The table lists 12 crystals of space group P-3m1 that contain tellurium with their volume per atom and density. Every value comes from my r2SCAN calculations in VASP.

```
crystal     volume per atom (Å³)  density (g/cm³)
HgPb2Te3                    32.7            8.448
ZnHg2TeSe2                  23.6            8.816
PdPtTe2                     21.9           10.572
ZnPb2Te3                    30.8            7.740
MgCdTe2                     27.4            5.931
Cd3TeSe2                    24.7            6.977
Y2SbTe2S                    28.2            5.757
Y2PTe2S                     24.7            5.558
Y2AsTe2S                    25.6            5.840
Cd3Te2Se                    26.5            7.019
Pb3Te2Se                    33.0            8.022
Hg3Te2S                     25.9            9.508
```

I get the largest volume per atom for Pb3Te2Se (33.0 Å³) and the smallest volume per atom for PdPtTe2 (21.9 Å³). I can't find any clear relation between density and volume per atom in this table. For reference, density equals the mean atomic mass (in u) divided by the volume per atom (in Å³), multiplied by 1.6605 for g/cm³. Split by whether they contain lead, the crystals give mean volumes per atom of 32.2 Å³ (those 3) and 25.4 Å³ (the rest). The volume per atom goes up with each heavier member of the group: Y2PTe2S 24.7 Å³, Y2AsTe2S 25.6 Å³, Y2SbTe2S 28.2 Å³.